**Crystals of three elements: densities of states near the Fermi level from calculation**

Listed here are 8 crystals of three elements together with their densities of states near the Fermi level, which were obtained from LDA calculations in VASP. Before these calculations, the structures had been relaxed with rVV10. Unlike the other columns, the mean atomic mass comes from the formula alone, not from the calculations.

\begin{tabular}{lrr}
\hline
crystal & mean atomic mass (u) & DOS within 0.2 eV of the Fermi level (states/eV per atom) \\
\hline
B2PN (P-3m1) & 17 & 0.10 \\
CuGeO2 (P4/nmm) & 42 & 0.29 \\
ZrWS4 (P2/m) & 67 & 0.58 \\
Ga2TeSe2 (R-3m) & 85 & 0.32 \\
IrOsS4 (P2/m) & 85 & 0.90 \\
IrRuSe4 (P2/m) & 102 & 1.07 \\
ZrMoTe4 (P2/m) & 116 & 0.76 \\
IrOsSe4 (P2/m) & 116 & 1.00 \\
\hline
\end{tabular}

Among these crystals, IrRuSe4 has the highest density of states near the Fermi level, 1.07 states/eV per atom, and B2PN the lowest density of states near the Fermi level, 0.10 states/eV per atom. Crystals with a higher mean atomic mass tend to have a higher density of states near the Fermi level as well. An exception is ZrMoTe4: its mean atomic mass (116 u) is higher than that of IrRuSe4 (102 u), yet its density of states near the Fermi level, 0.76 states/eV per atom, is lower than that of IrRuSe4 (1.07 states/eV per atom). The 3 crystals that contain iridium have a mean density of states near the Fermi level of 0.99 states/eV per atom, compared with 0.41 states/eV per atom for the rest.